Calculated values: mean nearest-neighbour distance and effective hole mass of crystals of three elements

Calculations with PW91 in VASP supplied the mean nearest-neighbour distance and effective hole mass of the 10 crystals of three elements shown in the table.

| crystal | mean nearest-neighbour distance (Å) | hole mass (mₑ) |
|---|---|---|
| Li2CN2 (I4/mmm) | 1.571 | 1.142 |
| Si3GeO8 (P2/m) | 1.803 | 1.299 |
| TiSi3O8 (P2/m) | 1.811 | 1.639 |
| NaLiC2 (Imm2) | 1.822 | 2.101 |
| ZrSi3O8 (P2/m) | 1.833 | 1.800 |
| NbAlO4 (P2_1/c) | 1.933 | 1.585 |
| ScTaO4 (P-4m2) | 2.025 | 1.311 |
| MgGeN2 (R-3m) | 2.099 | 0.706 |
| LaScO3 (P3m1) | 2.196 | 1.944 |
| Li5BrCl4 (I4/mmm) | 2.536 | 1.020 |

Of all entries, the largest effective hole mass belongs to NaLiC2 (2.101 mₑ) and the smallest effective hole mass to MgGeN2 (0.706 mₑ). The mean nearest-neighbour distance does not follow the effective hole mass in any evident manner here.